Calculated with PBE in Quantum ESPRESSO 7.5, the electronic permittivity, birefringence and effective electron mass of 6 crystals of three elements are listed here. The crystal structures were relaxed beforehand with PBEsol. Unlike the other columns, mean atomic mass is taken from the formula, not calculated.

```
crystal                    electronic relative permittivity  birefringence, extraordinary less ordinary index  electron mass (mₑ)  mean atomic mass (u)
KZnF3 (cubic perovskite)                              2.370                                            0.0000               0.447                 32.29
AlBO3 (R-3c)                                          3.181                                           -0.0819               0.915                 17.16
YAlO3 (R-3c)                                          4.232                                           -0.0488               1.077                 32.78
BaSnO3 (cubic perovskite)                             4.844                                            0.0000               0.150                 60.81
HfNF (half-Heusler)                                   5.890                                            0.0000               1.107                 70.50
YAlN2 (P3m1)                                          6.113                                           -0.1389               0.254                 35.98
```

Birefringence and effective electron mass show no clear relation in this table. At the ends of the effective electron mass range stand BaSnO3, with 0.150 mₑ, and HfNF, with 1.107 mₑ.